Degree of spin polarisation near the Fermi level, net spin moment per atom and volume per atom of crystals that contain aluminium

The values of degree of spin polarisation near the Fermi level, net spin moment per atom and volume per atom shown here for 7 crystals that contain aluminium were obtained from calculations with PBE, run in VASP 6.6.1. The mean atomic mass in the table comes from the formula of each crystal rather than from the calculations. Not every crystal in this set has necessarily been made, and some exist only on paper. Calculations of this kind cannot settle whether they can be.

\begin{tabular}{lrrrr}
\hline
crystal & degree of spin polarisation (\%) & net moment per atom (μB) & volume per atom (Å³) & mean atomic mass (u) \\
\hline
NdAlO3 (cubic perovskite) & 100.0 & 0.60 & 10.6 & 44 \\
PrAlSO2 (P4/mmm) & 99.7 & 0.40 & 13.9 & 46 \\
MnAlCoCu (P4mm) & 2.8 & 1.13 & 12.6 & 51 \\
Mn6AlGe (P4/mmm) & 31.9 & 1.29 & 12.1 & 54 \\
TiAlRu (I4mm) & 1.2 & 0.26 & 14.9 & 59 \\
AlCo2Ag (P-6m2) & 52.1 & 0.50 & 13.4 & 63 \\
Al2CuPtRu2 (P4mm) & 1.9 & 0.24 & 13.8 & 86 \\
\hline
\end{tabular}

In most pairs of crystals, the one with the larger volume per atom has the smaller net spin moment per atom. The tendency does not hold for PrAlSO2 and Al2CuPtRu2. Although the volume per atom of PrAlSO2 is larger (13.9 Å³ compared with 13.8 Å³), its net spin moment per atom of 0.40 μB is larger than the 0.24 μB of Al2CuPtRu2. Of all the entries, TiAlRu reaches the largest volume per atom and NdAlO3 the smallest, with 14.9 Å³ and 10.6 Å³ respectively.